# Table of calculated maximum gap near the Fermi level, defect formation energy, maximum shift of a host atom and outward shift of the neighbours for point defects in crystals that contain mercury

For 6 point defects in crystals that contain mercury, the maximum gap near the Fermi level, defect formation energy, maximum shift of a host atom and outward shift of the neighbours given in the table were obtained from LDA calculations performed with VASP.

| crystal | crystal structure | defect | max. gap near the Fermi level (eV) | defect formation energy (eV) | max. shift of a host atom (Å) | mean outward shift of neighbours (Å) |
|---|---|---|---|---|---|---|
| MgHgSe2 | P3m1 | Se vacancy (next to 3 Hg and 1 Mg), cell of 35 atoms | 0.88 | 1.75 | 1.31 | -0.192 |
| CdHgTeSe | P3m1 | Se vacancy, cell of 35 atoms | 0.24 | 1.97 | 0.85 | -0.309 |
| CdHgSeS | R3m | Se vacancy, cell of 27 atoms | 0.98 | 1.45 | 0.73 | -0.392 |
| Hg2SeS | P-4m2 | Se vacancy, cell of 31 atoms | 0.44 | 2.00 | 0.69 | -0.686 |
| Cd5HgTe6 | P3m1 | Te-on-Cd antisite (site 5 of 5), cell of 36 atoms | 0.22 | 2.20 | 0.38 | 0.173 |
| MgZnCdHgTe4 | I-4 | Zn-on-Mg antisite, cell of 32 atoms | 0.63 | 0.91 | 0.12 | -0.122 |

In general, a larger maximum gap near the Fermi level goes along with a lower defect formation energy in this set. This trend does not hold for every pair, however. Of the Se vacancy in MgHgSe2 and the Zn-on-Mg antisite in MgZnCdHgTe4, the Se vacancy in MgHgSe2 has the larger maximum gap near the Fermi level (0.88 eV against 0.63 eV), yet its defect formation energy (1.75 eV) is higher than that of the Zn-on-Mg antisite in MgZnCdHgTe4 (0.91 eV). A mean maximum gap near the Fermi level of 0.36 eV is found for the 3 crystals that contain tellurium, against 0.77 eV for the remaining crystals.

We treat the defects as neutral and give their energies for the exchange of atoms with the pure elements.